# Table of distance to the site's neighbours and change in volume per atom for point defects in crystals that contain tellurium

For 15 point defects in crystals that contain tellurium, the table gives the distance to the site's neighbours and change in volume per atom, all calculated in VASP at the PBE+D3(BJ) level.

| crystal | crystal structure | defect | mean distance to neighbours (Å) | change in volume (%) |
|---|---|---|---|---|
| VWTe2S2 | P-6m2 | Nb-doped, cell of 24 atoms | 2.747 | 1.2 |
| BiSbTe2Se | R3m | 7.14% I, +1.5% biaxial strain in the (0001) plane | 3.220 | 0.1 |
| Mo4TeSe5S2 | P3m1 | 20% Cl | 2.582 | -0.3 |
| Sb2Te3 | R-3m | Bi-doped, cell of 35 atoms | 3.044 | -0.3 |
| Ta2W2TeSe7 | Cm | Cl-doped, cell of 24 atoms | 2.524 | -0.3 |
| Ti2TeSe2S | P-3m1 | 8.33% P | 2.382 | -0.5 |
| Ga2TeS | P-6m2 | 6.25% Zn, +1.5% biaxial strain in the (0001) plane | 2.561 | -0.6 |
| InTe | P6_3/mmc | 6.25% As | 2.636 | -1.1 |
| Ga4Te3Se | P3m1 | Sb-doped, cell of 32 atoms | 2.598 | -1.2 |
| TaWTe2Se2 | P3m1 | Sb-doped, cell of 24 atoms | 2.924 | -1.2 |
| BiSb3Te6 | R3m | Cd-doped, cell of 30 atoms | 3.049 | -1.3 |
| BiSb3Te3Se3 | R3m | Zn-doped, cell of 30 atoms | 2.862 | -1.8 |
| ZrTiTe3Se | Pm | 16.7% Sb | 2.888 | -2.0 |
| As2Te3 | C2/m | 12.5% O | 2.866 | -3.0 |
| BiSbTeSe2 | P2/m | 25% P | 2.706 | -4.6 |

The largest change in volume per atom in the table belongs to Nb-doped VWTe2S2, at 1.2 %, and the smallest change in volume per atom belongs to BiSbTeSe2 with 25% P, at -4.6 %. Knowing the distance to the site's neighbours of a crystal here doesn't tell you much about its change in volume per atom. The 4 crystals that contain sulfur have a mean change in volume per atom of -0.1 %, the others one of -1.5 %.